## Calculated density, volume per atom and band gap of crystals of space group Pmm2 that contain sulfur

The following values of the density, volume per atom and band gap refer to 13 crystals of space group Pmm2 that contain sulfur and were obtained from r2SCAN calculations performed with VASP. The column giving the mean atomic mass follows from the formula and therefore carries no computational uncertainty.

| crystal | density (g/cm³) | volume per atom (Å³) | mean atomic mass (u) | band gap (eV) |
|---|---|---|---|---|
| HgPbTeS | 7.7 | 30.415 | 142 | 0.00 |
| CdHg3Te3S | 7.1 | 32.963 | 141 | 0.00 |
| ZnHgTeS | 6.5 | 27.039 | 106 | 0.18 |
| ZnHgSeS | 6.5 | 24.247 | 94 | 0.50 |
| SnPbTeS | 6.4 | 31.358 | 121 | 0.00 |
| Cd4Te2SeS | 5.5 | 31.008 | 102 | 0.91 |
| ZnCd3Se2S2 | 5.1 | 25.490 | 78 | 1.31 |
| Cd4TeS3 | 5.1 | 27.628 | 84 | 0.86 |
| YCuSO | 4.9 | 17.094 | 50 | 0.22 |
| Zr3TiS8 | 3.3 | 24.252 | 48 | 1.12 |
| KGaSO | 3.2 | 20.465 | 39 | 0.24 |
| Mg2ScCuS4 | 2.7 | 21.890 | 36 | 0.77 |
| Na4Mg2SeS3 | 2.1 | 25.319 | 32 | 3.20 |

A mean band gap of 1.48 eV is found for the 4 entries that contain selenium, compared with 0.38 eV for the rest of the table. The mean atomic mass and the band gap tend to move in opposite directions: where the mean atomic mass is higher, the band gap is mostly smaller. An exception is Cd4Te2SeS compared with YCuSO: its mean atomic mass is higher, 102 u against 50 u, yet its band gap, 0.91 eV, is larger than the 0.22 eV of YCuSO. The same departure is seen for ZnCd3Se2S2 relative to Mg2ScCuS4: with 78 u against 36 u, ZnCd3Se2S2 has the higher mean atomic mass, and yet its band gap (1.31 eV) is larger than that of Mg2ScCuS4 (0.77 eV).